Volume per atom and formation energy in crystals of space group P4/mmm

The volume per atom and formation energy of 10 crystals of space group P4/mmm were calculated with PBE in VASP 6.6.1 and are tabulated below. Mean atomic masses derive from the formulas, not from the calculations.

```
crystal     volume per atom (Å³)  formation energy (eV/atom)  mean atomic mass (u)
Sr2TiVO6                    11.9                       -2.95                  37.0
In2CdSiO6                   12.2                       -0.95                  46.6
Ca2TaVO6                    12.3                       -2.81                  40.8
Al3Ni2Rh                    12.6                       -0.79                  50.2
CuAgF2                      14.1                       -0.82                  52.4
MgZn2Ni                     14.6                       -0.15                  53.4
Ba3TaSn2O9                  15.0                       -2.43                  65.0
MoSeO2                      18.3                       -1.26                  51.7
SrTi2SnSe6                  25.2                       -0.89                  77.6
La4ErV5                     25.3                        0.41                  97.8
```

Sr2TiVO6 has the smallest volume per atom (11.9 Å³), and La4ErV5 the largest (25.3 Å³). Crystals with a larger volume per atom generally have a higher mean atomic mass. Although the volume per atom of MoSeO2 is larger than that of MgZn2Ni (18.3 Å³ against 14.6 Å³), its mean atomic mass is lower (51.7 u against 53.4 u). For the 5 crystals that contain oxygen, the mean volume per atom is 13.9 Å³, against 18.4 Å³ for the others.